## Table of volume per atom and minimum direct gap for crystals that contain nitrogen

This table holds the volume per atom and minimum direct gap that I calculated for 10 crystals that contain nitrogen. The calculations were done with rSCAN in GPAW 26.7.0.

```
crystal,structure,volume per atom (Å³),minimum direct gap (eV)
ScAlN2,P4/mmm,10.0,1.1
Ga3InN4,P-43m,12.5,1.4
ScAl2GaN4,P3m1,11.7,3.5
ScN,zinc blende,14.3,2.8
Ga3AlN4,P-43m,11.4,2.8
GaN,zinc blende,11.7,2.2
ScN,rock salt,11.3,1.3
AlN,wurtzite,10.4,5.0
LuYN2,P-3m1,13.9,1.0
ScGa3N4,Pm-3m,10.0,0.4
```

The largest value of minimum direct gap in this set, 5.0 eV, is that of AlN. The smallest, 0.4 eV, is that of ScGa3N4. Comparing the minimum direct gap with the volume per atom, I find no consistent pattern. I separated the 4 crystals that contain aluminium from the rest. Their mean minimum direct gap is 3.1 eV, that of the rest 1.5 eV.